### Density and mean nearest-neighbour distance of crystals that contain sulfur

Using rev-vdW-DF2 in CP2K 2026.2, we obtained the density and mean nearest-neighbour distance of 16 crystals that contain sulfur. The table shows them. The mean atomic mass comes from the chemical formula, not from the calculations.

```json
[
  {"crystal": "OsAsS", "structure": "P2_1/c", "density (g/cm³)": 9.9, "mean atomic mass (u)": 99.1, "mean nearest-neighbour distance (Å)": 2.3679},
  {"crystal": "HfSnS4", "structure": "C2/m", "density (g/cm³)": 5.2, "mean atomic mass (u)": 70.9, "mean nearest-neighbour distance (Å)": 2.5722},
  {"crystal": "PtMoS4", "structure": "P-6m2", "density (g/cm³)": 6.2, "mean atomic mass (u)": 69.9, "mean nearest-neighbour distance (Å)": 2.4427},
  {"crystal": "TaWS4", "structure": "P2/m", "density (g/cm³)": 7.4, "mean atomic mass (u)": 82.2, "mean nearest-neighbour distance (Å)": 2.4390},
  {"crystal": "TaW3SeS7", "structure": "P3m1", "density (g/cm³)": 7.6, "mean atomic mass (u)": 86.3, "mean nearest-neighbour distance (Å)": 2.4442},
  {"crystal": "W4TeSe4S3", "structure": "P3m1", "density (g/cm³)": 8.6, "mean atomic mass (u)": 106.3, "mean nearest-neighbour distance (Å)": 2.5183},
  {"crystal": "CdHg4S5", "structure": "I-4m2", "density (g/cm³)": 6.7, "mean atomic mass (u)": 107.5, "mean nearest-neighbour distance (Å)": 2.5837},
  {"crystal": "SrS", "structure": "rock salt", "density (g/cm³)": 3.6, "mean atomic mass (u)": 59.8, "mean nearest-neighbour distance (Å)": 3.0139},
  {"crystal": "Tl2SnAs2S6", "structure": "P-3", "density (g/cm³)": 5.0, "mean atomic mass (u)": 79.1, "mean nearest-neighbour distance (Å)": 2.4923},
  {"crystal": "CaS", "structure": "rock salt", "density (g/cm³)": 2.6, "mean atomic mass (u)": 36.1, "mean nearest-neighbour distance (Å)": 2.8412},
  {"crystal": "Zr3SnS8", "structure": "Imm2", "density (g/cm³)": 4.0, "mean atomic mass (u)": 54.1, "mean nearest-neighbour distance (Å)": 2.5603},
  {"crystal": "MoS3", "structure": "P4/ncc", "density (g/cm³)": 3.3, "mean atomic mass (u)": 48.0, "mean nearest-neighbour distance (Å)": 2.1892},
  {"crystal": "TaMoTe2S2", "structure": "P3m1", "density (g/cm³)": 7.3, "mean atomic mass (u)": 99.4, "mean nearest-neighbour distance (Å)": 2.5666},
  {"crystal": "AlGaCdS4", "structure": "I-4", "density (g/cm³)": 3.5, "mean atomic mass (u)": 48.2, "mean nearest-neighbour distance (Å)": 2.3187},
  {"crystal": "Hg6TeSe2S3", "structure": "P3m1", "density (g/cm³)": 7.4, "mean atomic mass (u)": 132.1, "mean nearest-neighbour distance (Å)": 2.6424},
  {"crystal": "NbWS4", "structure": "Pm", "density (g/cm³)": 6.1, "mean atomic mass (u)": 67.5, "mean nearest-neighbour distance (Å)": 2.4258}
]
```

The density ranges from 2.6 g/cm³ for CaS to 9.9 g/cm³ for OsAsS. In most cases, a higher density goes with a higher mean atomic mass. TaW3SeS7 and CdHg4S5 go against this trend. The density of TaW3SeS7 is higher (7.6 g/cm³ against 6.7 g/cm³). Yet its mean atomic mass is lower: 86.3 u against 107.5 u. The volume per atom of CdHg4S5 is 26.657 Å³, compared with 18.753 Å³ for TaW3SeS7. This outweighs the heavier atoms of CdHg4S5, so CdHg4S5 is the less dense of the two. Likewise, OsAsS has a higher density than Hg6TeSe2S3 (9.9 g/cm³ vs. 7.4 g/cm³) but a lower mean atomic mass (99.1 u vs. 132.1 u). Although the atoms of Hg6TeSe2S3 are heavier on average, Hg6TeSe2S3 has the lower density. Its atoms occupy more space, 29.683 Å³ against 16.673 Å³ for OsAsS. This fully explains the difference. For the 3 crystals that contain selenium, the density averages 7.9 g/cm³. The remaining crystals average 5.4 g/cm³.